Listed: minimum optical phonon frequency, maximum zone-centre phonon frequency without LO shift and mean nearest-neighbour distance of 12 elemental crystals, computed with vdW-DF-cx in SIESTA 5.4.2.

```
crystal,structure,min. optical phonon at Γ (cm⁻¹),"max. phonon at Γ, no LO shift (cm⁻¹)",mean nearest-neighbour distance (Å)
C,R-3m,790,1583.1,1.4400
Au,hcp,47,160.9,2.9076
Cu,hcp,115,280.8,2.5318
In,hcp,24,110.6,3.3505
Si,I4_1/amd,137,338.9,2.5018
Os,hcp,169,219.6,2.6780
Ag,hcp,75,185.2,2.8934
Sn,I4_1/amd,40,131.3,3.0565
Ti,hcp,128,193.1,2.8510
Se,P3_221,133,190.6,2.4964
Mg,hcp,153,264.4,3.1805
Te,P3_221,80,124.9,2.9811
```

A tendency is seen: as the maximum zone-centre phonon frequency without LO shift rises, the mean nearest-neighbour distance mostly falls. Against this trend, the mean nearest-neighbour distance of Mg (3.1805 Å) is larger than that of Ag (2.8934 Å), even though the maximum zone-centre phonon frequency without LO shift of Mg (264.4 cm⁻¹) is higher than that of Ag (185.2 cm⁻¹). One more exception concerns Cu and Se. The maximum zone-centre phonon frequency without LO shift is higher for Cu (280.8 cm⁻¹) than for Se (190.6 cm⁻¹), while the mean nearest-neighbour distance of Cu (2.5318 Å) is larger than that of Se (2.4964 Å). In has the largest mean nearest-neighbour distance in the table, at 3.3505 Å. C has the smallest, at 1.4400 Å.